## Table of elastic constant C12, elastic constant C11 and maximum zone-centre phonon frequency without LO shift for crystals of four elements

Listed below are 18 crystals of four elements together with their elastic constant C12, elastic constant C11 and maximum zone-centre phonon frequency without LO shift. All values were calculated with PET-MAD-S 1.6+D3(BJ) using UPET.

| crystal | structure | C12 (GPa) | C11 (GPa) | max. phonon at Γ, no LO shift (cm⁻¹) |
|---|---|---|---|---|
| Ba2SnPbF8 | P4mm | -0.65 | 108 | 475 |
| BaLiTeF | P4/nmm | 14.56 | 85 | 379 |
| K4SrSe2F2 | P4/mmm | 19.43 | 41 | 292 |
| SbAsTe2Se | R3m | 21.21 | 70 | 205 |
| BiAsTe2Se | R3m | 21.97 | 73 | 203 |
| Al4Te2SeS | P3m1 | 22.05 | 86 | 453 |
| ZnPbTeSe | R3m | 22.75 | 64 | 223 |
| GaIn2As2N | I-4m2 | 35.71 | 143 | 428 |
| Ga3SbAsP | P3m1 | 37.42 | 119 | 348 |
| Zn4Hg4Te5S3 | P3m1 | 37.88 | 70 | 320 |
| MgScS2I | I-4m2 | 39.50 | 66 | 369 |
| CsLaNF | R3m | 40.40 | 110 | 388 |
| ZnHgSeS | R3m | 40.96 | 82 | 275 |
| ZnAlBiS4 | I-4 | 47.54 | 56 | 429 |
| LuYV2O8 | I-4m2 | 53.41 | 252 | 896 |
| WMoSe2S2 | P-6m2 | 61.03 | 221 | 426 |
| Ba2Zr2N3F3 | P-4m2 | 84.48 | 214 | 822 |
| YAlGaN3 | P3m1 | 166.96 | 400 | 716 |

In general, the elastic constant C11 is higher where the maximum zone-centre phonon frequency without LO shift is higher. This does not hold for every pair. ZnAlBiS4 has a higher maximum zone-centre phonon frequency without LO shift than Ga3SbAsP (429 cm⁻¹ against 348 cm⁻¹), but a lower elastic constant C11 (56 GPa against 119 GPa).

Another exception is given by Ba2SnPbF8 and WMoSe2S2. The higher maximum zone-centre phonon frequency without LO shift is found for Ba2SnPbF8 (475 cm⁻¹ against 426 cm⁻¹), but its elastic constant C11 of 108 GPa is lower than the 221 GPa of WMoSe2S2. A nearly equal maximum zone-centre phonon frequency without LO shift (429 cm⁻¹ and 426 cm⁻¹) does not imply a similar elastic constant C11, as is seen for ZnAlBiS4 and WMoSe2S2, with 56 GPa and 221 GPa. Among the listed crystals, 4 contain nitrogen. Their mean maximum zone-centre phonon frequency without LO shift is 588 cm⁻¹, against 378 cm⁻¹ for the others. Among the listed crystals, the maximum zone-centre phonon frequency without LO shift is highest for LuYV2O8, at 896 cm⁻¹, and lowest for BiAsTe2Se, at 203 cm⁻¹.